### Density of states near the Fermi level, mean nearest-neighbour distance and surface energy of films that contain tantalum: calculated values

The following table presents the density of states near the Fermi level, mean nearest-neighbour distance and surface energy of 12 films that contain tantalum, as calculated with PBEsol using Quantum ESPRESSO.

```
crystal         crystal structure    film  DOS within 0.2 eV of the Fermi level (states/eV per atom)  mean nearest-neighbour distance (Å)  surface energy (J/m²)
Ta3CN2(010)                  Amm2   4.5 Å                                                       0.95                               2.0039                   3.84
Ta5NbC3N3(010)               Amm2   4.5 Å                                                       0.90                               2.0064                   3.71
TaN(11-20)                WC type   8.8 Å                                                       0.50                               2.1435                   3.48
TaNbN2(010)                  Pmm2  10.3 Å                                                       0.41                               2.1519                   3.34
Ta2WN3(10-10)               P-62m   4.5 Å                                                       0.65                               1.9865                   3.16
Ta2W3(010)                   Fmmm   9.1 Å                                                       0.71                               2.7191                   3.14
Ta4V(010)                    Fmmm   4.6 Å                                                       1.43                               2.6473                   2.57
Ta2NbRu3(110)              P4/mmm   8.6 Å                                                       0.62                               2.6124                   2.53
TaNbRu2(100)                 P2/m   9.0 Å                                                       0.59                               2.6243                   2.47
TaWSi4(010)                  Cmmm   8.0 Å                                                       0.39                               2.5347                   2.43
TiTa2C3(100)                 C2/m  19.8 Å                                                       0.33                               2.1548                   1.94
TaCrO4(010)                  Cmmm  13.1 Å                                                       0.14                               1.9400                   0.69
```

Crystals with a higher surface energy generally have a higher density of states near the Fermi level as well, although the relation is not strict. A counterexample is provided by TaN(11-20) and Ta4V(010). With a surface energy of 3.48 J/m², TaN(11-20) exceeds the 2.57 J/m² of Ta4V(010) in this respect, yet its density of states near the Fermi level is lower: 0.50 states/eV per atom, as opposed to 1.43 states/eV per atom for Ta4V(010). The values of the surface energy span the interval between 0.69 J/m², found for TaCrO4(010), and 3.84 J/m², found for Ta3CN2(010).